The rows hold 15 crystals of three elements. Their band gaps are calculated values, obtained with r2SCAN in GPAW. PBEsol was used for the relaxation that preceded these calculations. Unlike the other values, mean atomic mass is taken directly from the formula.

```
crystal      structure  mean atomic mass (u)  band gap (eV)
Si2SnO6           C222                    30            4.0
AlGaO3             R3m                    29            3.7
Mg4Se3S             Pm                    46            3.5
HfTiO4            C2/m                    48            3.2
CaMgS2            R-3m                    32            3.2
AlInO3             R3m                    38            2.9
PbTiO3             R3m                    61            2.4
ZnTeO4           F-43m                    43            2.4
LiZnAs    half-Heusler                    49            1.3
Ga2InN3          I-4m2                    49            1.1
AgBiO2        P6_3/mmc                    87            0.9
WSiGe             Cmmm                    95            0.0
AlCu2Se2        I4/mmm                    62            0.0
Cu2SeS            P3m1                    60            0.0
TiTaSi4           F222                    57            0.0
```

- Averaged over the 7 crystals that contain oxygen, the band gap is 2.8 eV. Over all other crystals it is 1.1 eV.
- Sort the rows by band gap, and the mean atomic mass mostly falls.
- One exception is PbTiO3. Its band gap is larger than that of Ga2InN3, 2.4 eV against 1.1 eV. Yet its mean atomic mass is higher, 61 u against 49 u.